Calculated formation energy, elastic constant C11 and longitudinal speed of sound for crystals of space group R-3

For 9 crystals of space group R-3, the formation energy, elastic constant C11 and longitudinal speed of sound given below were calculated with MACE-MPA-0+D3(BJ) using MACE 0.3.16.

<table>
<tr><th>crystal</th><th>formation energy (eV/atom)</th><th>C11 (GPa)</th><th>longitudinal speed of sound (km/s)</th></tr>
<tr><td>CaPbO3</td><td>-2.03</td><td>207.8</td><td>5.09</td></tr>
<tr><td>TaNbAg2O6</td><td>-2.05</td><td>288.7</td><td>5.87</td></tr>
<tr><td>La2SnPbO6</td><td>-2.60</td><td>180.1</td><td>4.30</td></tr>
<tr><td>Ca2ScBiO6</td><td>-2.68</td><td>251.5</td><td>6.44</td></tr>
<tr><td>Sc2GaInO6</td><td>-2.73</td><td>277.6</td><td>6.73</td></tr>
<tr><td>Li2TaNbO6</td><td>-2.78</td><td>275.2</td><td>6.83</td></tr>
<tr><td>LaMg2TaO6</td><td>-3.12</td><td>272.1</td><td>6.52</td></tr>
<tr><td>Sc2AlGaO6</td><td>-3.13</td><td>349.6</td><td>7.59</td></tr>
<tr><td>ScAlO3</td><td>-3.46</td><td>359.6</td><td>9.22</td></tr>
</table>

Among these crystals, ScAlO3 has the lowest formation energy, -3.46 eV/atom, while that of CaPbO3 is highest, -2.03 eV/atom. The formation energy and the longitudinal speed of sound tend to move in opposite directions: a higher formation energy usually means a lower longitudinal speed of sound. CaPbO3 and La2SnPbO6 go against this tendency: CaPbO3 has the higher formation energy (-2.03 eV/atom against -2.60 eV/atom), yet its longitudinal speed of sound, 5.09 km/s, is higher than that of La2SnPbO6, 4.30 km/s. The 4 crystals that contain scandium have a mean formation energy of -3.00 eV/atom, the others one of -2.52 eV/atom.